# Crystals of space group Fm-3m that contain chlorine and their density and lattice parameter a

Calculated values of density and lattice parameter a are reported here for 7 crystals of space group Fm-3m that contain chlorine. They were obtained with VASP 6.6.1 at the PBEsol level. The mean atomic mass listed in the table is not a calculated quantity but follows directly from the chemical formula.

| crystal | density (g/cm³) | a (Å) | mean atomic mass (u) |
|---|---|---|---|
| K2TaCl6 | 3.337 | 9.794 | 52 |
| Cs3GaCl6 | 3.335 | 11.071 | 68 |
| Cs2NaScCl6 | 3.206 | 10.422 | 55 |
| Cs2LiSbCl6 | 3.588 | 10.398 | 61 |
| Tl2SnCl6 | 5.105 | 9.875 | 82 |
| K2YAgCl6 | 2.819 | 10.475 | 49 |
| Cs3ScCl6 | 3.006 | 11.320 | 66 |

Crystals with a higher density generally have a smaller lattice parameter a, although the trend is not without exceptions. The trend does not hold for Cs3GaCl6 and Cs2NaScCl6. The density is higher for Cs3GaCl6 (3.335 g/cm³) than for Cs2NaScCl6 (3.206 g/cm³), but the lattice parameter a of Cs3GaCl6, 11.071 Å, is larger than the 10.422 Å of Cs2NaScCl6. The mean lattice parameter a is 10.803 Å for the 4 crystals that contain caesium and 10.048 Å for those that do not.